# Calculated maximum atomic spin moment and maximum gap near the Fermi level of nitrogen-doped crystals

Here we have 9 nitrogen-doped crystals. For each one, the maximum atomic spin moment and maximum gap near the Fermi level were calculated with HSE06@PBE in GPAW. One point on the geometry. The structures come from an earlier relaxation with PBEsol.

```
crystal   crystal structure                                                                defect  max. spin moment of an atom (μB)  max. gap near the Fermi level (eV)
Au2O3                  Fdd2                                             N-doped, cell of 30 atoms                              0.31                               2.475
LaB2ClO4                P-1                                             N-doped, cell of 32 atoms                              0.29                               4.163
CsHSO4               P2_1/c                                             N-doped, cell of 28 atoms                              0.28                               4.176
HfGeO4               I4_1/a                                             N-doped, cell of 24 atoms                              0.27                               2.854
AlGaO3                  R32                                             N-doped, cell of 40 atoms                              0.26                               2.646
LaTaO4               Cmc2_1                                             N-doped, cell of 24 atoms                              0.25                               2.179
LiAlO2                 R-3m  N-doped, −0.75% biaxial strain in the (0001) plane, cell of 28 atoms                              0.24                               5.560
ZrSO                  P2_13                                             N-doped, cell of 24 atoms                              0.23                               1.919
ZrHf3O8                Pmm2                                             N-doped, cell of 24 atoms                              0.22                               3.312
```

Does the maximum gap near the Fermi level follow the maximum atomic spin moment? In this table, not in any clear way. N-doped LiAlO2 has the largest maximum gap near the Fermi level here, 5.560 eV. N-doped ZrSO has the smallest, 1.919 eV.